Crystals that contain arsenic: density and volume per atom

14 crystals that contain arsenic were calculated with r2SCAN in VASP. The table gives their density and volume per atom.

```
crystal      structure  density (g/cm³)  volume per atom (Å³)
CdSnAs2          P-4m2            5.576                  28.4
In6As5N           P3m1            5.681                  26.2
GaIn2AsP2         Imm2            4.898                  24.6
Ga2SbAs2P           Cm            5.007                  24.4
MgSiAs2           P3m1            3.501                  24.0
Al2Ga3InAs6         Pm            4.835                  23.7
Al3Sb2As          Cmcm            5.106                  21.6
Al3SbAsN          P3m1            3.984                  20.3
NaBeAs        P6_3/mmc            3.188                  18.6
AlGa2As2N           Cm            5.010                  18.2
TaNb2MoAs8          Pm            8.218                  17.9
Ga5SbAs2N4        P3m1            6.078                  15.4
CoNiAsP           Pmm2            7.203                  12.9
B4As2PN            R3m            4.364                  11.3
```

Density and volume per atom look unrelated across these entries. The density of a crystal is its mean atomic mass over its volume per atom. For mass in u and volume in Å³, the factor 1.6605 converts the result to g/cm³.